Density, formation energy and volume per atom for a set of crystals that contain cadmium

Each of the 16 crystals that contain cadmium below was calculated with PBE in SIESTA 5.4.2, and the table gives the resulting density, formation energy and volume per atom.

| crystal | structure | density (g/cm³) | formation energy (eV/atom) | volume per atom (Å³) |
|---|---|---|---|---|
| Mg3CdSe2S2 | P3m1 | 3.27 | −1.214 | 25.87 |
| Ca4Li2CdHg | R-3m | 3.69 | −0.266 | 27.41 |
| Zn4CdS5 | I-4m2 | 4.22 | −0.874 | 21.00 |
| Zn4CdSeS4 | Cm | 4.33 | −0.758 | 22.31 |
| Zn5Cd3S8 | P3m1 | 4.33 | −0.821 | 22.09 |
| MgCdSnO3 | Pmm2 | 4.67 | −1.541 | 17.97 |
| ZnCd4Te3S2 | R3m | 5.17 | −0.468 | 30.92 |
| Cd2TeSe | P3m1 | 5.41 | −0.496 | 33.13 |
| Cd8Te6SeS | Cm | 5.50 | −0.407 | 33.51 |
| CdSnN2 | R3m | 6.46 | 0.263 | 16.66 |
| LaCd2SbO6 | R-3 | 6.54 | −1.737 | 14.77 |
| In2CdO4 | spinel | 6.55 | −1.469 | 14.71 |
| MnCdO2 | Pmmm | 6.62 | −1.243 | 12.49 |
| MgCd3O4 | Pm-3m | 6.84 | −1.449 | 12.91 |
| ZnCdO2 | P4/mmm | 7.21 | −1.179 | 12.07 |
| Zn2CdAg | Heusler | 8.78 | 0.009 | 16.60 |

In most cases a crystal whose volume per atom is larger than another's has a density that is lower. One case against the tendency: Cd8Te6SeS has a volume per atom of 33.51 Å³ and Zn4CdS5 one of 21.00 Å³, but the density of Cd8Te6SeS (5.50 g/cm³) is higher than that of Zn4CdS5 (4.22 g/cm³). Although Cd8Te6SeS has more volume per atom than Zn4CdS5, it is the denser crystal. Its atoms weigh 111.0 u on average, while those of Zn4CdS5 weigh 53.4 u. With density equal to mean atomic mass divided by volume per atom, that accounts for the result. The density ranges from 3.27 g/cm³ for Mg3CdSe2S2 up to 8.78 g/cm³ for Zn2CdAg. The 6 crystals that contain sulfur have a mean density of 4.47 g/cm³, the others one of 6.28 g/cm³.

Densities calculated with PBE are usually slightly too low, because the volumes come out slightly larger than measured. Not all of these crystals are necessarily possible to make. The calculations do not settle that, and some exist only on paper.